This table holds calculated values of the effective hole mass and minimum optical phonon frequency for 7 crystals of space group R-3, obtained with PBEsol in VASP 6.6.1.

| crystal | hole mass (mₑ) | min. optical phonon at Γ (cm⁻¹) |
|---|---|---|
| Na2MoSnO6 | 3.08 | 66.67 |
| Li2NbVO6 | 0.69 | -324.26 |
| VAuO3 | 1.61 | 57.91 |
| Li3AlH6 | 1.00 | 188.39 |
| ScAlO3 | 1.07 | 206.00 |
| TeSeO6 | 2.23 | 205.82 |
| NaAsF6 | 4.26 | 70.26 |

The minimum optical phonon frequency ranges from -324.26 cm⁻¹ for Li2NbVO6 to 206.00 cm⁻¹ for ScAlO3. Across the table, the effective hole mass gives no clear indication of the minimum optical phonon frequency. The table lists imaginary phonon frequencies as negative numbers. Any negative value therefore marks a structure that is not stable in this form.